**Results for crystals of four elements: longitudinal speed of sound, Poisson's ratio, Debye temperature and formation energy**

We calculate longitudinal speed of sound, Poisson's ratio, Debye temperature and formation energy for 6 crystals of four elements with PBEsol+D3(BJ), using VASP 6.6.1, and list them below.

| crystal | structure | longitudinal speed of sound (km/s) | Poisson's ratio | elastic Debye temperature (K) | formation energy (eV/atom) |
|---|---|---|---|---|---|
| MgCdHgSe3 | P3m1 | 3.508 | 0.384 | 171.10 | -0.59 |
| Cd4TeSe2S | P-42m | 3.631 | 0.382 | 176.27 | -0.45 |
| MgCdHgTe3 | P3m1 | 3.166 | 0.370 | 150.79 | -0.36 |
| InCuSeS | Pmm2 | 4.398 | 0.361 | 246.43 | -0.44 |
| MgGeAsP | I2_12_12_1 | 5.240 | 0.324 | 315.01 | -0.22 |
| LaAl2SbO6 | P4/mmm | 7.763 | 0.239 | 690.00 | -2.81 |

Every crystal holds the same rank in Debye temperature as in longitudinal speed of sound. Averaged over the 3 crystals that contain cadmium, the Debye temperature is 166.05 K. The others average 417.15 K.